In this example, UPET and PET-OMAD-S were used to calculate the minimum optical phonon frequency, maximum zone-centre phonon frequency without LO shift and density for 19 crystals that contain titanium, and the results are collected in the table below. Strictly speaking, the mean atomic mass is not a result of these calculations but a value that follows from the formula.

| crystal | structure | min. optical phonon at Γ (cm⁻¹) | mean atomic mass (u) | max. phonon at Γ, no LO shift (cm⁻¹) | density (g/cm³) |
|---|---|---|---|---|---|
| BaSr2TiCrO8 | R3m | -107 | 41.57 | 955 | 4.643 |
| Li2TiMoO6 | R3 | 164 | 25.37 | 877 | 4.235 |
| TiAl3C3 | P6_3/mmc | 111 | 23.55 | 841 | 3.594 |
| Ti2Mo2CN | I-4m2 | 133 | 52.28 | 761 | 7.051 |
| HfTiMo2C4 | C2/m | 124 | 58.29 | 748 | 9.160 |
| Ti2Nb2MoN5 | Cm | 91 | 44.75 | 595 | 7.489 |
| HfTiTaN3 | P3m1 | 107 | 74.89 | 584 | 11.969 |
| ZrHf2Ti2N5 | Imm2 | 124 | 61.40 | 575 | 9.545 |
| ZrTi2NbSi8 | Pm | 142 | 42.05 | 451 | 4.753 |
| Ti7TaSi8 | Pmmm | -30 | 46.29 | 389 | 5.361 |
| ZrTi2TaSi4 | Cmmm | 61 | 60.03 | 378 | 6.476 |
| HfTiSiGe | Cmm2 | -50 | 81.77 | 358 | 8.294 |
| TiTaAl6 | C2/m | 145 | 48.84 | 341 | 5.208 |
| TiNiGe | half-Heusler | 241 | 59.73 | 286 | 6.800 |
| Ti5Ta | P-62m | 111 | 70.05 | 286 | 6.886 |
| TiMo3 | R-3m | 185 | 83.93 | 280 | 9.139 |
| TiNbCu4 | Amm2 | 102 | 65.83 | 261 | 8.287 |
| TiTaNbRu3 | Amm2 | 73 | 104.16 | 253 | 11.510 |
| HfTiSe4 | P-4m2 | -77 | 90.37 | 241 | 6.847 |

- One trend stands out: when the maximum zone-centre phonon frequency without LO shift is higher, the mean atomic mass is in most cases lower.
- Not every pair follows it. Compare HfTiTaN3 and TiTaAl6: the maximum zone-centre phonon frequency without LO shift of HfTiTaN3 is 584 cm⁻¹, that of TiTaAl6 is 341 cm⁻¹, but for the mean atomic mass we find 74.89 u for HfTiTaN3 and 48.84 u for TiTaAl6, so the mean atomic mass of HfTiTaN3 is higher.
- If we average separately, the 3 crystals that contain carbon reach a mean maximum zone-centre phonon frequency without LO shift of 783 cm⁻¹, and the rest reach 444 cm⁻¹.
- A quick scan shows that the maximum zone-centre phonon frequency without LO shift ranges from 241 cm⁻¹ for HfTiSe4 up to 955 cm⁻¹ for BaSr2TiCrO8.

Look for negative numbers in the table of phonon frequencies. Each one marks an imaginary frequency, and an imaginary frequency means the structure is not stable in this form.